### Results for crystals that contain zinc: mean nearest-neighbour distance and density

For 9 crystals that contain zinc I computed the mean nearest-neighbour distance and density with rev-vdW-DF2 in Quantum ESPRESSO. The table gives the results. Only the mean atomic mass is not a calculated quantity here, since it follows from the formula.

```
crystal,mean atomic mass (u),mean nearest-neighbour distance (Å),density (g/cm³)
HfZn2 (cubic Laves),103.1,2.712,10.77
ZnCu2WO4 (P4/mmm),55.0,2.070,8.82
ZnPb2O3 (P4mm),88.0,2.185,8.09
ZnPb2F6 (Immm),66.0,2.225,7.20
ZnSn2O3 (P4/nmm),58.5,2.167,5.66
Zn3GeO4 (R3m),41.6,1.992,5.52
ZnO (P4_2/mnm),40.7,1.950,5.37
ZnGa2SiO6 (P-6m2),32.9,1.828,5.13
ZnIn2S4 (R3m),60.5,2.457,4.35
```

The mean nearest-neighbour distance ranges from 1.828 Å for ZnGa2SiO6 to 2.712 Å for HfZn2. Crystals with a higher mean atomic mass mostly have a larger mean nearest-neighbour distance as well. Compared with ZnIn2S4, ZnPb2O3 has a higher mean atomic mass (88.0 u against 60.5 u) and still a mean nearest-neighbour distance that is smaller (2.185 Å against 2.457 Å).